The table lists the net spin moment per atom, density and formation energy of 12 crystals that contain ruthenium, calculated with PBEsol in Quantum ESPRESSO 7.5.

| crystal | net moment per atom (μB) | density (g/cm³) | formation energy (eV/atom) |
|---|---|---|---|
| SrRu2PbO6 (I-42m) | 0.30 | 8.21 | -1.4593 |
| Ni2CuRu (R3m) | 0.16 | 10.16 | 0.1525 |
| Co3Ru (R-3m) | 1.11 | 10.23 | 0.1609 |
| Co3Cu2Ru (Pmmm) | 0.91 | 9.91 | 0.2272 |
| CoRuSiGe (P2_1) | 0.22 | 8.65 | -0.4493 |
| InRuF4 (P-43m) | 0.58 | 4.13 | -1.1930 |
| Ni3Ru5 (Im-3m) | 0.09 | 11.35 | 0.3995 |
| TaCoNiRu (F-43m) | 0.48 | 12.64 | -0.0096 |
| ScNbFeRu (P4mm) | 0.02 | 8.21 | -0.3334 |
| AlNi2Ru (Heusler) | 0.27 | 8.49 | -0.1271 |
| Ba3Mn2RuO9 (R3m) | 0.13 | 6.59 | -2.1947 |
| Ba2NbRuO6 (P4/mmm) | 0.10 | 7.14 | -2.4924 |

The net spin moment per atom ranges from 0.02 μB for ScNbFeRu to 1.11 μB for Co3Ru. The net spin moment per atom does not follow the formation energy in any clear way here.